For 10 point defects in crystals that contain mercury, the maximum atomic spin moment, change in volume per atom and distance to the site's neighbours have been calculated with PBEsol, using VASP 6.6.1. The results are collected in the table below.

```
crystal     crystal structure                                               defect  max. spin moment of an atom (μB)  change in volume (%)  mean distance to neighbours (Å)
ZnHgSeSO8                  Pm                            N-doped, cell of 24 atoms                             0.558                   3.0                            1.820
K2HgO2                 I4/mmm                           Sb-doped, cell of 25 atoms                             0.179                   0.8                            1.941
HgPbO3                   R-3c                                              16.7% N                             0.613                   1.2                            2.240
Cs2HgS2                  Pbam                           Ag-doped, cell of 30 atoms                             0.200                  -0.7                            2.274
CdHgS2                     Cm  12.5% Mn, +0.8% biaxial strain in the (10-10) plane                             4.146                  -0.9                            2.387
Cd2HgSeS2                P3m1                           Mn-doped, cell of 24 atoms                             4.170                  -1.6                            2.428
Li4HgP2                  R-3m                           Mn-doped, cell of 28 atoms                             3.565                  -2.2                            2.579
BeCd2HgSe4               Pmm2                           Bi-doped, cell of 32 atoms                             0.263                   1.7                            2.694
ZnHgSiSe4                 I-4                           Bi-doped, cell of 35 atoms                             0.121                   2.6                            2.735
PrCdHg2               Heusler                                             12.5% Al                             2.037                  -1.2                            3.073
```

The largest maximum atomic spin moment in the table belongs to Mn-doped Cd2HgSeS2 (4.170 μB), the smallest to Bi-doped ZnHgSiSe4 (0.121 μB). In general, the larger the change in volume per atom, the smaller the maximum atomic spin moment, with some exceptions. One departure from the trend concerns N-doped ZnHgSeSO8 and Sb-doped K2HgO2. With a change in volume per atom of 3.0 %, N-doped ZnHgSeSO8 lies above Sb-doped K2HgO2 at 0.8 %, but its maximum atomic spin moment, 0.558 μB, is larger than that of Sb-doped K2HgO2, 0.179 μB. Taking separately the 4 crystals that contain cadmium, one obtains a mean maximum atomic spin moment of 2.654 μB. The other crystals give a mean of 0.873 μB.